## Point defects in crystals that contain silicon with their computed outward shift of the neighbours and defect formation energy

Here you will find 12 point defects in crystals that contain silicon with their outward shift of the neighbours and defect formation energy, each value calculated using MACE-MPA-0+D3(BJ) as implemented in MACE.

| crystal | crystal structure | defect | mean outward shift of neighbours (Å) | defect formation energy (eV) |
|---|---|---|---|---|
| Ba3Si6N4O9 | P3 | O vacancy (site 1 of 3), cell of 43 atoms | −0.21 | 6.2 |
| Li4Cd2SiGeO8 | Pm | Cd vacancy (site 1 of 2), cell of 31 atoms | 0.14 | 5.2 |
| Si3GeO8 | C2/m | Si vacancy (site 2 of 2), cell of 35 atoms | 0.09 | 13.9 |
| Si5SnC6 | P3m1 | C vacancy (site 3 of 6), cell of 47 atoms | −0.09 | −0.7 |
| Si2CN4 | Aea2 | N vacancy (3-fold site), cell of 27 atoms | −0.12 | 4.7 |
| Mg4SiGeO8 | P3m1 | Si-on-Mg antisite (site 1 of 2), cell of 28 atoms | 0.05 | 4.7 |
| Si2N2O | Cmc2_1 | O vacancy, cell of 29 atoms | −0.25 | 6.1 |
| Mg2SiGeN4 | Pc | Ge-on-Si antisite, cell of 32 atoms | 0.10 | 2.6 |
| SiGeO4 | P2_1/c | Ge vacancy, cell of 35 atoms | 0.07 | 11.0 |
| Cs2SiAs2 | Ibam | Cs vacancy, cell of 29 atoms | −0.06 | 1.4 |
| Sr4SiIBr3 | P-43m | Br-on-Si antisite, cell of 36 atoms | 0.13 | −2.4 |
| SrCaSi | Pnma | Sr vacancy, cell of 23 atoms | −0.04 | 2.3 |

At 0.14 Å, the Cd vacancy in Li4Cd2SiGeO8 tops the table in outward shift of the neighbours, while the O vacancy in Si2N2O sits at the bottom with −0.25 Å. In this table the defect formation energy and the outward shift of the neighbours show no clear relation to each other. Averaged over the 5 crystals that contain germanium, the outward shift of the neighbours is 0.09 Å, compared with −0.09 Å for the rest.